**Elastic constant C11, elastic constant C13, density and Debye temperature across crystals of space group P4/mmm**

For 12 crystals of space group P4/mmm, elastic constant C11, elastic constant C13, density and Debye temperature were calculated with PET-OMat-S+D3(BJ) in UPET 0.3.1 and are tabulated below.

| crystal | C11 (GPa) | C13 (GPa) | density (g/cm³) | elastic Debye temperature (K) |
|---|---|---|---|---|
| RbKIBr | 22 | 3.00 | 3.2 | 133.89 |
| CsNaPb2Cl6 | 51 | 4.81 | 3.5 | 168.96 |
| CsNaPb2Br6 | 46 | 5.50 | 4.1 | 137.57 |
| Rb2ICl | 37 | 5.88 | 3.8 | 141.82 |
| K2NiCl4 | 33 | 8.74 | 2.4 | 229.97 |
| K2CuCl4 | 31 | 8.88 | 2.4 | 209.53 |
| YSc2AlN4 | 377 | 100.71 | 4.7 | 801.21 |
| Sc2AlInN4 | 412 | 106.90 | 5.4 | 741.16 |
| ScInN2 | 370 | 118.06 | 6.5 | 615.74 |
| Sc2AlGaN4 | 454 | 118.72 | 4.9 | 850.38 |
| Al2GaInN4 | 428 | 131.23 | 6.2 | 727.18 |
| ScAl2InN4 | 433 | 136.47 | 5.4 | 787.70 |

Crystals with a higher Debye temperature mostly have a higher elastic constant C11 as well. K2CuCl4 and CsNaPb2Br6 run against this trend. The Debye temperature of K2CuCl4 is higher (209.53 K against 137.57 K), but its elastic constant C11 is lower (31 GPa against 46 GPa). The elastic constant C11 is highest for Sc2AlGaN4, at 454 GPa, and lowest for RbKIBr, at 22 GPa.